For 9 copper-doped crystals, substitution energy, distance to the site's neighbours and change in volume per atom were calculated with PET-OMat-S using UPET. The results are tabulated below.

```
crystal   crystal structure                      defect  substitution energy (eV)  mean distance to neighbours (Å)  change in volume (%)
FeNiB2                 Amm2  Cu-doped, cell of 24 atoms                      1.35                           2.2206                  0.87
CaCo2As2             I4/mmm  Cu-doped, cell of 25 atoms                      0.52                           2.4088                  0.68
CdSe               wurtzite  Cu-doped, cell of 36 atoms                      1.25                           2.4661                 −1.86
TaCo3            Cu3Au type  Cu-doped, cell of 32 atoms                      0.41                           2.5937                  0.49
FeNi3            Cu3Au type  Cu-doped, cell of 32 atoms                      0.39                           2.5133                  0.32
Zn6TeS5                P3m1  Cu-doped, cell of 36 atoms                      1.09                           2.3401                 −0.96
Al6Ag                  C2/m  Cu-doped, cell of 28 atoms                     −0.15                           2.8141                 −1.57
Zn3CdO4                  Pm  Cu-doped, cell of 32 atoms                      2.50                           2.0260                 −0.22
Ti2Zn                I4/mmm  Cu-doped, cell of 27 atoms                      0.18                           2.8293                 −0.59
```

The substitution energy and the distance to the site's neighbours largely run against each other: a higher substitution energy usually comes with a smaller distance to the site's neighbours. Cu-doped CdSe departs from this. Its substitution energy is higher than that of Cu-doped CaCo2As2 (1.25 eV against 0.52 eV), yet its distance to the site's neighbours is larger (2.4661 Å against 2.4088 Å).

The defects carry no charge, and atoms added or removed are taken from or given to the pure elements.